## Crystals that contain antimony compared by density and effective hole mass

This table collects 9 crystals that contain antimony together with their density and effective hole mass. The values come from calculations with rev-vdW-DF2, run in Quantum ESPRESSO.

| crystal | structure | density (g/cm³) | hole mass (mₑ) |
|---|---|---|---|
| Si2Sb2Te3S3 | P1 | 4.57 | 0.648 |
| SrPbSbI | R3m | 5.91 | 0.522 |
| GeBiSb3S7 | P3m1 | 5.03 | 0.376 |
| Y2GeSb2Te7 | P3m1 | 5.99 | 0.317 |
| GeSb2Te2Se2 | R3m | 6.06 | 0.218 |
| YGe2SbTe5 | P3m1 | 6.06 | 0.152 |
| GeBi3SbTe7 | P3m1 | 7.20 | 0.080 |
| GeBiSbTe4 | C2/m | 6.82 | 0.078 |
| GeBiSbTe4 | P2_1/m | 6.82 | 0.068 |

As a general tendency, the density is lower where the effective hole mass is larger. GeBi3SbTe7 and GeBiSbTe4 (P2_1/m) go against this. With 0.080 mₑ, GeBi3SbTe7 has the larger effective hole mass (for GeBiSbTe4 (P2_1/m) it is 0.068 mₑ), but the density of GeBi3SbTe7, 7.20 g/cm³, is higher than that of GeBiSbTe4 (P2_1/m), 6.82 g/cm³. The highest density belongs to GeBi3SbTe7 (7.20 g/cm³), and the lowest to Si2Sb2Te3S3 (4.57 g/cm³).